This table collects 11 crystals that contain thallium. Their band gaps were calculated with Quantum ESPRESSO at the LDA level. Structure relaxation was done in an earlier step, using PBE. Unlike the other columns, the mean atomic mass is worked out from the formula alone.

```
crystal,structure,band gap (eV),mean atomic mass (u)
TlCdAg2,Pmm2,0.00,133.13
TiTl3F6,Fm-3m,0.00,77.50
NaLi2TlTe3,P4/mmm,0.00,89.15
Li3TlTe3,Pm-3m,0.00,86.86
Tl2CO,P3m1,0.00,109.19
TlBiSeS,C2/m,0.31,131.10
TlBiSeO,C2/m,0.33,127.08
InTlTe2,I4/mcm,0.43,143.60
NbTl3Se2S2,Fmm2,1.79,116.01
TaNbTl6Se4S4,Cmm2,1.83,121.52
LiTlF4,R-3m,2.30,47.89
```

For these crystals, mean atomic mass and band gap vary largely independently of each other. Of the crystals in the table, 3 contain sulfur. Their mean band gap is 1.31 eV, while the rest average 0.38 eV.

The band gaps here come from LDA, which usually underestimates them compared with measurement.